Overview of the effective hole mass, band gap and effective electron mass of crystals of three elements

I computed the effective hole mass, band gap and effective electron mass of 6 crystals of three elements at the PBEsol+D3(BJ) level with GPAW, and the table below summarizes the values. Prior to these calculations, the crystal structures were relaxed with HSE06.

| crystal | hole mass (mₑ) | band gap (eV) | electron mass (mₑ) |
|---|---|---|---|
| Na3AsSe4 (I-43m) | 0.9 | 0.6 | 0.81 |
| ZnSiP2 (P-4m2) | 0.3 | 0.7 | 0.35 |
| SnSeS (Pc) | 0.6 | 1.6 | 0.30 |
| In2Ge2O7 (C2/m) | 1.2 | 2.1 | 0.24 |
| MgCdS2 (P3m1) | 0.5 | 1.8 | 0.18 |
| Mg3ZnSe4 (P-43m) | 0.4 | 2.0 | 0.16 |

I could not identify a clear trend linking the band gaps to the effective hole masses in this set. The effective hole mass ranges from 0.3 mₑ for ZnSiP2 to 1.2 mₑ for In2Ge2O7.